Summary of mean nearest-neighbour distance, density and band gap across crystals of space group Pmm2 that contain oxygen

Entries: 10 crystals of space group Pmm2 that contain oxygen. Columns: mean nearest-neighbour distance, density and band gap, as calculated with PBE in VASP. Mean atomic mass comes from the formula alone, not from the calculations.

| crystal | mean nearest-neighbour distance (Å) | density (g/cm³) | mean atomic mass (u) | band gap (eV) |
|---|---|---|---|---|
| Mg3Cd3Cu2O8 | 2.0893 | 6.1 | 41.58 | 0.0 |
| KNb2BiO6 | 2.1411 | 6.4 | 52.99 | 0.0 |
| Na2TaNbO6 | 2.0667 | 5.4 | 41.58 | 2.0 |
| Li2TiMoO6 | 1.8213 | 3.3 | 25.37 | 1.2 |
| HfTiSn2O6 | 2.0119 | 6.6 | 55.98 | 1.6 |
| ZrTiSnPbO6 | 2.0240 | 6.5 | 56.10 | 1.6 |
| HfTi3O8 | 1.8952 | 4.9 | 37.51 | 3.0 |
| Ba2SrTi3O9 | 2.0817 | 5.5 | 43.32 | 1.8 |
| CaZr2PbO6 | 2.1187 | 5.9 | 52.57 | 3.3 |
| Ti3NbO8 | 1.8826 | 2.8 | 30.37 | 0.0 |

The density and the mean atomic mass tend to rise together, with some exceptions. The comparison between Mg3Cd3Cu2O8 and Ba2SrTi3O9 breaks the pattern. The density is 6.1 g/cm³ for Mg3Cd3Cu2O8 and 5.5 g/cm³ for Ba2SrTi3O9, but the mean atomic mass of Mg3Cd3Cu2O8, 41.58 u, is lower than the 43.32 u found for Ba2SrTi3O9.

The lower density of Ba2SrTi3O9 comes entirely from the room its atoms take up (13.10 Å³ each, against 11.38 Å³ for Mg3Cd3Cu2O8). Its atoms are heavier, which works the other way but not by enough. Of all entries, HfTiSn2O6 has the highest density at 6.6 g/cm³, while Ti3NbO8 has the lowest at 2.8 g/cm³.